## Data on crystals with the cubic Laves structure: Young's modulus, elastic constant C44 and maximum zone-centre phonon frequency without LO shift

This table collects calculated Young's modulus, elastic constant C44 and maximum zone-centre phonon frequency without LO shift for 14 crystals with the cubic Laves structure, obtained with r2SCAN as implemented in the unnamed plane-wave code.

```
crystal,Young's modulus (GPa),C44 (GPa),"max. phonon at Γ, no LO shift (cm⁻¹)"
ZrCo2,247.85,109,304
V2W,265.92,97,458
NbZn2,242.68,94,330
TiZn2,194.20,81,324
V2Mo,216.93,78,444
LuNi2,156.79,73,287
HfZn2,172.47,68,281
TaNb2,162.23,54,352
LaAl2,119.84,44,314
ThCo2,104.19,44,245
SrAl2,97.30,42,289
MgAg2,72.07,35,255
BaAl2,78.45,33,240
ThRu2,25.83,12,241
```

On the whole, the maximum zone-centre phonon frequency without LO shift follows the Young's modulus, with a higher Young's modulus usually accompanied by a higher maximum zone-centre phonon frequency without LO shift. For ZrCo2 and TaNb2, the tendency is reversed. Although ZrCo2 has the higher Young's modulus (247.85 GPa against 162.23 GPa), its maximum zone-centre phonon frequency without LO shift of 304 cm⁻¹ is lower than that of TaNb2, 352 cm⁻¹. HfZn2 and LaAl2 also depart from the tendency. The Young's modulus of HfZn2 is higher (172.47 GPa versus 119.84 GPa), but its maximum zone-centre phonon frequency without LO shift of 281 cm⁻¹ is lower than the 314 cm⁻¹ of LaAl2.